For 11 crystals of three elements, we calculated the maximum zone-centre phonon frequency without LO shift, volume per atom, minimum direct gap and minimum optical phonon frequency with optB88-vdW as implemented in SIESTA 5.4.2.

```
crystal,structure,"max. phonon at Γ, no LO shift (cm⁻¹)",volume per atom (Å³),minimum direct gap (eV),min. optical phonon at Γ (cm⁻¹)
Ag3AuCl4,P-43m,205,27.51,0.86,-34.1
AgBiCl4,C2/m,241,26.56,1.32,22.0
GaInS2,P-6m2,332,24.63,0.71,27.7
Ge3SnS4,Pm,301,23.12,1.29,32.6
Mg3HgTe4,P-43m,281,34.96,1.31,34.5
Mg3CdTe4,P-43m,282,34.86,1.86,46.4
Ga2AsP,P-4m2,348,22.69,0.62,61.5
HfSnO4,P-4m2,663,11.74,1.56,77.4
Y2InN3,P-3m1,552,14.22,1.97,92.9
MgZnO2,P3m1,540,12.19,1.90,147.2
BaLiF3,cubic perovskite,370,12.95,6.77,150.3
```

On the whole, the minimum direct gap and the minimum optical phonon frequency rise together, with a larger minimum direct gap mostly matching a higher minimum optical phonon frequency. The tendency does not hold for AgBiCl4 and Ga2AsP. Although AgBiCl4 has a larger minimum direct gap, 1.32 eV compared with 0.62 eV, its minimum optical phonon frequency of 22.0 cm⁻¹ is lower than the 61.5 cm⁻¹ of Ga2AsP. Of all crystals listed, BaLiF3 has the largest minimum direct gap (6.77 eV), while Ga2AsP has the smallest minimum direct gap (0.62 eV). In the table, imaginary phonon frequencies are listed as negative values. Their presence means that the structure is unstable in the given arrangement.